This file holds Fermi velocities for 15 crystals of two elements. The values come from revPBE calculations run in FLEUR MaX-R8.1. The structures used here come from an earlier relaxation with PBE. The mean atomic mass is not a calculated result. It follows from the formula.

```
crystal     structure  mean Fermi velocity (×10⁵ m/s)  mean atomic mass (u)
TaIr3      Cu3Au type                            6.06                 189.4
NiPt2        fluorite                            2.19                 149.6
LiAu2       CdI2 type                           11.75                 133.6
TaGe      zinc blende                            3.72                 126.8
CuRe           P4/mmm                            5.36                 124.9
HfN         rock salt                           10.62                  96.2
GeSn        NiAs type                            9.78                  95.7
Cu2Rh          I4/mmm                            3.19                  76.7
ZrN         rock salt                           10.16                  52.6
Ti2Ni    antifluorite                            1.84                  51.5
CoSi        CsCl type                            2.55                  43.5
NiSi2        fluorite                            6.78                  38.3
TiSi2        fluorite                            3.60                  34.7
TiN         rock salt                            7.03                  30.9
LiSi2       CdI2 type                            5.52                  21.0
```

The highest Fermi velocity belongs to LiAu2 (11.75 ×10⁵ m/s). The lowest Fermi velocity belongs to Ti2Ni (1.84 ×10⁵ m/s). Knowing the Fermi velocity of a crystal here does not help predict its mean atomic mass. 3 crystals in the table contain nitrogen. Their mean Fermi velocity is 9.27 ×10⁵ m/s, against 5.20 ×10⁵ m/s for the rest.